# Computed band gaps of crystals that contain bromine

The following table covers 10 crystals that contain bromine and gives their band gaps as calculated with WC in PySCF. Before these runs, PBE relaxes each crystal structure. The calculations do not produce the mean atomic mass. The formula determines it.

```
crystal                     band gap (eV)  mean atomic mass (u)
CsPbBr3 (I4/mcm)                    1.721                   116
Cs2GePbBr6 (I4/m)                   1.174                   103
CsSnBr3 (cubic perovskite)          0.568                    98
CsGeBr3 (I4/mcm)                    0.645                    89
CsGeBr3 (R3m)                       1.486                    89
CsKBr2 (R-3m)                       4.086                    83
WMoBr2N2 (P-6m2)                    0.000                    78
MoTeBr2N2 (P-6m2)                   0.000                    69
MoSnBr2N2 (P-6m2)                   0.000                    67
LiBr (NiAs type)                    4.607                    43
```

Across the table, the band gap and the mean atomic mass vary without a clear connection.